Every value in the table below is a calculated one: VASP was used with PBEsol to obtain the Debye temperature, Poisson's ratio, mean nearest-neighbour distance and Grüneisen parameter of 11 crystals that contain magnesium.

```
crystal	structure	elastic Debye temperature (K)	Poisson's ratio	mean nearest-neighbour distance (Å)	Grüneisen parameter at 300 K
MgCdSe2	P3m1	200	0.3673	2.5916	0.373
MgS	R3m	350	0.3597	2.4449	0.531
Mg4Te3Se	Cm	190	0.3605	2.6838	0.300
K3NaMg4Sb4	I4mm	223	0.2524	3.1115	1.253
LuMg	CsCl type	224	0.2626	3.1856	1.246
Mg2AuRh	P4/mmm	326	0.2932	2.7446	1.905
MgPb2S3	P-3m1	263	0.2854	2.7949	1.990
MgZn3O4	Cm	424	0.3644	1.9692	0.544
MgZnO2	Cm	464	0.3554	1.9697	0.611
LiMg2Ag3	P-3m1	261	0.3290	2.7767	1.949
Mg4AuRh3	Im-3m	355	0.2961	2.6973	1.819
```

The Grüneisen parameter ranges from 0.300 for Mg4Te3Se up to 1.990 for MgPb2S3. As a rule, though not without exceptions, the crystals whose Grüneisen parameter is larger have a lower Poisson's ratio. Look at LiMg2Ag3 and LuMg to see that the rule is not strict: LiMg2Ag3 has a larger Grüneisen parameter (1.949 against 1.246), but a higher Poisson's ratio (0.3290 against 0.2626).